## Table of minimum direct gap and lattice parameter a for crystals of space group P6_3/mmc

Listed are 9 crystals of space group P6_3/mmc with their minimum direct gap and lattice parameter a, as calculated by HSE06+D3 in VASP.

| crystal | minimum direct gap (eV) | a (Å) |
|---|---|---|
| N | 9.33 | 3.67 |
| AlS | 3.26 | 3.55 |
| GaS | 2.81 | 3.58 |
| WS2 | 2.32 | 3.14 |
| MoS2 | 2.20 | 3.13 |
| WSe2 | 2.04 | 3.27 |
| GaSe | 1.95 | 3.76 |
| MoSe2 | 1.94 | 3.26 |
| InS | 1.78 | 3.87 |

The minimum direct gap is largest for N, with 9.33 eV, and smallest for InS, with 1.78 eV. A clear connection between the minimum direct gap and the lattice parameter a is not apparent in these data. The series AlS 3.26 eV, GaS 2.81 eV, InS 1.78 eV, in which one element is exchanged down its group, shows the minimum direct gap falling at each step.